# Films with (100) faces: ionisation energy, electron affinity, minimum direct gap and surface energy

Calculated with r2SCAN in VASP, the ionisation energy, electron affinity, minimum direct gap and surface energy of 17 films with (100) faces are collected in the table below.

```
crystal          crystal structure    film  ionisation energy (eV)  electron affinity (eV)  minimum direct gap (eV)  surface energy (J/m²)
ZnSiN2(100)                 Pna2_1  13.1 Å                     5.7                   3.172                     2.48                  2.160
TiO2(100)                   rutile   9.2 Å                     8.0                   5.243                     2.79                  0.959
CaCu2O3(100)                  Pmmn   4.1 Å                     4.8                   4.481                     0.38                  0.918
Zn4TeSe2S(100)               I-42m  14.2 Å                     4.8                   3.778                     1.15                  0.909
ZrSe2(100)                  Pca2_1  13.3 Å                     4.3                   3.224                     1.30                  0.798
ZnO(100)                  P4_2/mnm  11.0 Å                     5.7                   4.340                     1.40                  0.779
CdCu2GeSe4(100)              I-42m   8.6 Å                     5.6                   4.839                     0.85                  0.724
Ba2Sr2P2O(100)              I4/mmm   9.6 Å                     2.3                   1.326                     0.94                  0.701
Zn5SeS4(100)                  Imm2   3.8 Å                     6.3                   3.014                     3.27                  0.413
Li2CN2(100)                 I4/mmm   3.7 Å                     5.1                   1.026                     4.07                  0.413
SnPbTeSe(100)               P4/nmm   6.6 Å                     4.4                   3.957                     0.65                  0.381
ZrHfS4(100)                  I-4m2   5.1 Å                     6.5                   4.895                     1.91                  0.302
Sc2GeTe4(100)                I-4m2   8.8 Å                     4.8                   4.127                     0.73                  0.301
KHF2(100)                   I4/mcm  10.9 Å                     8.7                   0.858                     7.82                  0.291
Pb2SeS(100)                 P4/nmm   8.6 Å                     4.7                   3.267                     1.48                  0.267
CdHg4Te5(100)                I-4m2   6.9 Å                     5.1                   4.083                     1.03                  0.200
CsCSN(100)                    Pnma  11.9 Å                     5.8                   0.899                     4.90                  0.135
```

Of all entries, KHF2(100) has the largest minimum direct gap, at 7.82 eV, and CaCu2O3(100) the smallest, at 0.38 eV. As a rule, a larger minimum direct gap goes with a higher ionisation energy in this table, though not in every case. Against the tendency, Pb2SeS(100) has a larger minimum direct gap than CdCu2GeSe4(100) (1.48 eV against 0.85 eV) and still an ionisation energy that is lower, 4.7 eV against 5.6 eV.